Calculated net spin moment per atom outside the frozen 4f shells, formation energy and volume per atom of crystals that contain iron

For 12 crystals that contain iron, the table gives the net spin moment per atom outside the frozen 4f shells, formation energy and volume per atom as PBE calculations in VASP yield them. We derive the mean atomic mass from the formula rather than from the calculations.

| crystal | structure | net moment per atom, without frozen 4f (μB) | formation energy (eV/atom) | mean atomic mass (u) | volume per atom (Å³) |
|---|---|---|---|---|---|
| Pr4DyFe25 | Cmmm | 1.72 | 0.041 | 71 | 14.9 |
| Sm2Fe15Si2 | R-3m | 1.50 | −0.056 | 63 | 13.3 |
| PrFe3Ni | Pnma | 1.50 | 0.148 | 73 | 16.2 |
| TmFe8CoGe2 | I4_1/amd | 1.49 | −0.117 | 68 | 13.3 |
| Nd4ZnFe10Ge3 | R-3m | 1.05 | −0.070 | 79 | 16.6 |
| Sm3Fe2Co9C4 | P6/mmm | 0.42 | −0.111 | 63 | 11.9 |
| DyGa9Fe3 | C2/m | 0.28 | −0.228 | 74 | 15.4 |
| Dy2Ga2Fe3Ge3 | Ibam | 0.10 | −0.436 | 85 | 16.4 |
| Dy2V10Fe3 | P4/mbm | 0.09 | 0.375 | 67 | 15.8 |
| Nd2Mn3FeGe4 | P-4m2 | 0.00 | −0.460 | 80 | 17.5 |
| Dy3FeGe2 | Pnma | 0.00 | −0.627 | 115 | 22.3 |
| TmFeSn2 | Immm | 0.00 | −0.228 | 116 | 21.9 |

Crystals with a higher mean atomic mass tend to have a larger volume per atom as well. One exception involves Pr4DyFe25 and Dy2V10Fe3. Although Pr4DyFe25 has the higher mean atomic mass, with 71 u against 67 u, its volume per atom of 14.9 Å³ is smaller than that of Dy2V10Fe3, 15.8 Å³. Sm3Fe2Co9C4 has the smallest volume per atom of the set and Dy3FeGe2 the largest, with 11.9 Å³ and 22.3 Å³. Calculations of this kind do not show whether all of these crystals can be made, and some of them exist only on paper.